**Crystals of space group Pm: transverse speed of sound and formation energy**

The table below lists the transverse speed of sound and formation energy of 8 crystals of space group Pm, calculated with MACE-MPA-0 in MACE 0.3.16. I added the mean atomic mass for comparison. It comes from the formula, not from the calculations.

<table>
<tr><th>crystal</th><th>transverse speed of sound (km/s)</th><th>mean atomic mass (u)</th><th>formation energy (eV/atom)</th></tr>
<tr><td>Mg2GaIn2Hg</td><td>0.95</td><td>91</td><td>-0.0742</td></tr>
<tr><td>Zn3CdTe2Se2</td><td>1.91</td><td>90</td><td>-0.5682</td></tr>
<tr><td>Al2Ni2CuAg5</td><td>1.93</td><td>77</td><td>0.1190</td></tr>
<tr><td>TiPt2IrSi4</td><td>2.52</td><td>93</td><td>-0.6601</td></tr>
<tr><td>Ni2PtRuSi2Ge2</td><td>2.64</td><td>77</td><td>-0.4355</td></tr>
<tr><td>Co10Ag3Pd</td><td>2.74</td><td>73</td><td>0.2302</td></tr>
<tr><td>CoNiPd2Si4</td><td>3.09</td><td>55</td><td>-0.5125</td></tr>
<tr><td>Ba2Sc4ZrNbO12</td><td>3.33</td><td>42</td><td>-3.2361</td></tr>
</table>

Ba2Sc4ZrNbO12 has the highest transverse speed of sound in the table, 3.33 km/s, and Mg2GaIn2Hg the lowest, 0.95 km/s. Looking down the columns, the crystals with the higher transverse speed of sound usually have the lower mean atomic mass. Compare TiPt2IrSi4 and Zn3CdTe2Se2: the transverse speed of sound is higher for TiPt2IrSi4 (2.52 km/s, against 1.91 km/s), but the mean atomic mass is higher (93 u, against 90 u).

Calculations of this kind don't show whether all of these crystals can be made, and some of them exist only on paper.